## The net spin moments per atom of crystals of space group C2/c that contain fluorine, as calculated

For 8 crystals of space group C2/c that contain fluorine, I calculated the net spin moments per atom with PBE+U in VASP 6.6.1, and the results are in the table below. The mean atomic mass in the table is not a calculated result. It follows directly from the formula.

| crystal | mean atomic mass (u) | net moment per atom (μB) |
|---|---|---|
| FeCu2F5 | 34.74 | 0.62 |
| NaMn2PbF9 | 39.31 | 0.61 |
| CsV2F7 | 36.78 | 0.40 |
| Ba2NiOF5 | 49.37 | 0.11 |
| CaNiF5 | 27.68 | 0.00 |
| CaVF5 | 26.57 | 0.00 |
| NaNiCu2F7 | 31.07 | 0.00 |
| Na2CoF5 | 24.99 | 0.00 |

Broadly speaking, a crystal with a larger net spin moment per atom also has a higher mean atomic mass, but the pattern is not strict. FeCu2F5 and Ba2NiOF5 go the other way. The net spin moment per atom is 0.62 μB for FeCu2F5 and 0.11 μB for Ba2NiOF5, so larger for FeCu2F5, but the mean atomic mass of FeCu2F5 is lower, 34.74 u against 49.37 u. On average, the net spin moment per atom is 0.04 μB for the 3 crystals that contain nickel and 0.33 μB for the others.